### Values of elastic constant C13, longitudinal speed of sound, minimum optical phonon frequency and Debye temperature in crystals of space group P4/mmm

The 7 crystals of space group P4/mmm in the table below were calculated with MACE-MPA-0 in MACE 0.3.16, and for each we give the elastic constant C13, longitudinal speed of sound, minimum optical phonon frequency and Debye temperature.

```
crystal    C13 (GPa)  longitudinal speed of sound (km/s)  min. optical phonon at Γ (cm⁻¹)  elastic Debye temperature (K)
MnCuHg2        79.10                                3.01                             53.4                         167.45
TiTaW2        151.90                                4.39                            105.9                         270.10
Ni2PdPt       171.74                                4.85                             94.7                         349.12
ZrTaGe2        33.54                                4.87                             58.8                         324.50
PdIr          201.76                                4.91                            142.7                         347.36
SrCaTa2O6      99.25                                6.05                           -117.1                         408.37
Ni3RuSi8      153.99                                6.65                             84.8                         399.54
```

Broadly, where the longitudinal speed of sound is higher, the Debye temperature is higher too. The trend does not hold for ZrTaGe2 and Ni2PdPt. Although the longitudinal speed of sound of ZrTaGe2 is higher (4.87 km/s versus 4.85 km/s), its Debye temperature (324.50 K) is lower than that of Ni2PdPt (349.12 K). Where the table shows a negative phonon frequency, that frequency is in fact imaginary, and the structure is not stable in the form computed here.